**Table of density and lattice parameter a for crystals of space group R-3c**

For 14 crystals of space group R-3c, the density and lattice parameter a were calculated with r2SCAN using GPAW 26.7.0. The results are given in the table below. Unlike the other columns, the mean atomic mass was derived from the chemical formula rather than from the calculations.

| crystal | density (g/cm³) | mean atomic mass (u) | a (Å) |
|---|---|---|---|
| Cu5W | 11.158 | 83.60 | 4.486 |
| TaCu5 | 10.813 | 83.11 | 4.543 |
| TiBiO3 | 8.365 | 60.97 | 5.737 |
| AlBiO3 | 8.713 | 56.79 | 5.374 |
| TeS3 | 4.307 | 55.95 | 6.694 |
| LiBiO3 | 7.393 | 52.78 | 5.380 |
| LaCuO3 | 7.203 | 50.09 | 5.508 |
| CdCS3 | 3.639 | 44.12 | 6.021 |
| TeO3 | 6.432 | 43.90 | 4.916 |
| CdCO3 | 4.986 | 34.48 | 4.944 |
| AgNO3 | 4.304 | 33.97 | 5.165 |
| YAlO3 | 5.369 | 32.78 | 5.268 |
| Cr2O3 | 5.213 | 30.40 | 4.953 |
| ZnCO3 | 4.466 | 25.08 | 4.650 |

The density was highest for Cu5W (11.158 g/cm³) and lowest for CdCS3 (3.639 g/cm³). Crystals with a higher density generally had a higher mean atomic mass, although the trend was not strict.

The trend was broken by Cr2O3 and CdCS3: although the density was higher for Cr2O3 (5.213 g/cm³) than for CdCS3 (3.639 g/cm³), the mean atomic mass of Cr2O3 was lower, at 30.40 u against 44.12 u. Despite having heavier atoms, CdCS3 is less dense than Cr2O3. Its atoms occupy 20.135 Å³ each, compared with 9.683 Å³ for Cr2O3, and this accounts for the difference. The mean density was 9.725 g/cm³ among the 3 crystals that contain copper and 5.744 g/cm³ among those that did not.